### Calculated mean nearest-neighbour distance and density of states near the Fermi level for crystals that contain platinum

The table lists mean nearest-neighbour distance and density of states near the Fermi level for 15 crystals that contain platinum. All values were calculated with r2SCAN in VASP 6.6.1.

```
crystal     structure  mean nearest-neighbour distance (Å)  DOS within 0.2 eV of the Fermi level (states/eV per atom)
Tl4Pt           Im-3m                                 2.87                                                      0.636
LiSc2Pt       Heusler                                 2.85                                                      0.719
AlPt4            I4/m                                 2.72                                                      1.010
CuPtW2           Pmm2                                 2.68                                                      0.483
MnFe2PdPt2     P4/mmm                                 2.68                                                      0.611
MgPt            P2_13                                 2.64                                                      0.384
Pt2Te3Se           Pm                                 2.63                                                      0.302
PtAs        NiAs type                                 2.62                                                      0.479
TiPt           P4/nmm                                 2.60                                                      1.026
Fe2Co2Pt          R3m                                 2.51                                                      0.798
Pt4SiGe3           Pm                                 2.46                                                      0.233
PdPtSi2        Pmc2_1                                 2.43                                                      0.234
NiPt3Si3Ge         Pm                                 2.38                                                      0.252
CoPtIr2Si4         Pm                                 2.36                                                      0.214
Ni2PtSi4         R-3m                                 2.34                                                      0.256
```

Crystals with a larger mean nearest-neighbour distance tend to have a higher density of states near the Fermi level. Compare CuPtW2 with TiPt. The mean nearest-neighbour distance is 2.68 Å for CuPtW2 and 2.60 Å for TiPt. The density of states near the Fermi level is 0.483 states/eV per atom and 1.026 states/eV per atom. So CuPtW2 has the larger mean nearest-neighbour distance and yet the lower density of states near the Fermi level. PtAs and TiPt match in mean nearest-neighbour distance (2.62 Å, 2.60 Å) but not in density of states near the Fermi level (0.479 states/eV per atom, 1.026 states/eV per atom). At the top for mean nearest-neighbour distance stands Tl4Pt, with 2.87 Å. At the bottom stands Ni2PtSi4, with 2.34 Å.